Included here are 12 crystals of space group Imm2, each with its volume per atom and density of states near the Fermi level. The calculations were carried out in VASP at the PBE level.

| crystal | volume per atom (Å³) | DOS within 0.2 eV of the Fermi level (states/eV per atom) |
|---|---|---|
| ZrTaNbN3 | 11.226 | 0.4 |
| Si3C2 | 12.269 | 0.1 |
| Ga3AsN2 | 15.038 | 0.0 |
| TiMo3N2 | 12.031 | 0.4 |
| Ti3VCN | 12.554 | 0.5 |
| HfTa3NbC5 | 11.459 | 0.3 |
| Hf2Ti2WN5 | 10.597 | 0.5 |
| Al3AsN2 | 13.726 | 0.2 |
| CoNi2Cu4 | 11.484 | 1.0 |
| ZrHfNb2WN5 | 11.154 | 0.3 |
| ZnCu3O4 | 11.351 | 0.5 |
| IrRu3 | 13.931 | 0.8 |

Across the set, volume per atom ranges from 10.597 Å³ for Hf2Ti2WN5 to 15.038 Å³ for Ga3AsN2. There is no discernible trend connecting density of states near the Fermi level with volume per atom in this set. Splitting the table, the 3 crystals that contain hafnium average 11.070 Å³ in volume per atom, and the remainder 12.623 Å³.